A comparison of mean nearest-neighbour distance and formation energy across crystals that contain lanthanum

Calculations with PET-OMat-S, performed in UPET, provide the mean nearest-neighbour distance and formation energy of the 21 crystals that contain lanthanum gathered in the following table.

| crystal | structure | mean nearest-neighbour distance (Å) | formation energy (eV/atom) |
|---|---|---|---|
| LaGe2 | I4/mmm | 2.5841 | -0.467 |
| LaGa2N3 | P-3m1 | 2.2738 | -0.265 |
| LaMnCo | Imma | 2.7258 | 0.042 |
| LaCoSi2 | Cmcm | 2.5162 | -0.732 |
| LaNi3Cu2 | P6/mmm | 2.5421 | -0.258 |
| LaAgAu | P-6m2 | 2.9597 | -0.598 |
| LaMg3 | Fm-3m | 3.2407 | -0.125 |
| LaGa2 | P6/mmm | 2.7833 | -0.696 |
| La2NiCuSb4 | P-4m2 | 2.9170 | -0.737 |
| La3Mg3GaTl2 | P-6 | 3.0808 | -0.411 |
| Sr2LaTaAs4 | C2/m | 2.8378 | -0.966 |
| LaRhAs | I4_1md | 2.7208 | -1.129 |
| LaRhSn | P-62m | 2.9340 | -0.892 |
| LaCeSb2Te2 | P4mm | 3.1993 | -1.227 |
| LaGa2Ni | Cmmm | 2.6370 | -0.617 |
| LaInPb | I4_1md | 3.0860 | -0.368 |
| Ca3LaGe8 | P-4m2 | 2.7132 | -0.459 |
| LaGa4In2 | Cmm2 | 2.7262 | -0.287 |
| La2H2C | I-4m2 | 2.4149 | -0.180 |
| LaCoNiGe2 | P4/mmm | 2.5477 | -0.636 |
| LaY3N4 | Pm-3m | 2.5090 | -1.619 |

Within this table, the mean nearest-neighbour distance and the formation energy show no clear relation to each other. Although the mean nearest-neighbour distance of LaRhAs (2.7208 Å) is close to that of Ca3LaGe8 (2.7132 Å), the formation energy is quite different: -1.129 eV/atom for LaRhAs against -0.459 eV/atom for Ca3LaGe8. These results do not establish that each crystal can actually be made. Some of the structures considered exist only on paper.